This page lists the surface energy, work function and density of states near the Fermi level of 7 films with (10-10) faces. I calculated all values with PBE in GPAW 26.7.0.

```
crystal,crystal structure,film,surface energy (J/m²),work function (eV),DOS within 0.2 eV of the Fermi level (states/eV per atom)
BaCu(10-10),P6_3/mmc,3.9 Å,0.58,2.65,0.926
NbC(10-10),NiAs type,21.6 Å,2.52,3.54,0.482
Hf(10-10),hcp,11.1 Å,1.88,3.89,1.298
HfTi2N3(10-10),P-3m1,5.4 Å,2.59,4.09,0.539
ZnAu(10-10),NiAs type,10.5 Å,0.51,4.16,0.200
ZnPtSn2(10-10),P-3m1,15.2 Å,0.64,4.26,0.424
TaN(10-10),P-62m,12.1 Å,2.68,4.38,0.358
```

Of all entries, Hf(10-10) has the highest density of states near the Fermi level, at 1.298 states/eV per atom, and ZnAu(10-10) has the lowest, at 0.200 states/eV per atom. Crystals with a higher density of states near the Fermi level mostly have a smaller work function, though not in every case. One exception is Hf(10-10): its density of states near the Fermi level is higher than that of BaCu(10-10) (1.298 states/eV per atom against 0.926 states/eV per atom), yet its work function is larger (3.89 eV against 2.65 eV).